### Films that contain carbon and their density of states near the Fermi level and work function

What we had here were 7 films that contain carbon, and for each of them we calculated the density of states near the Fermi level and work function with LDA, using VASP 6.6.1. The geometries came from an earlier relaxation with PBEsol.

```
crystal          crystal structure                    film  DOS within 0.2 eV of the Fermi level (states/eV per atom)  work function (eV)
Nb2C(10-10)              CdI2 type                  13.5 Å                                                      0.672                 3.6
ZrTiMo2C4(010)                C2/m                   6.2 Å                                                      0.553                 4.2
SnGeSiC(11-20)                P3m1                   5.6 Å                                                      0.356                 5.2
Ta2NbC3(10-10)               P-3m1                   8.2 Å                                                      0.381                 4.5
Ta6Cr4C5(11-20)                  –  8 Å, Cr at the surface                                                      0.751                 4.5
ZnSnTeC(11-20)                 R3m                   5.6 Å                                                      0.241                 4.3
TaNb2C3(001)                I4/mmm                  20.0 Å                                                      0.318                 4.0
```

SnGeSiC(11-20) stood out with the largest work function of the set, 5.2 eV, and Nb2C(10-10) with the smallest work function, 3.6 eV. Between work function and density of states near the Fermi level we found no clear relation in this table. When we split the table, the 3 crystals that contain niobium averaged a work function of 4.0 eV and the rest one of 4.5 eV.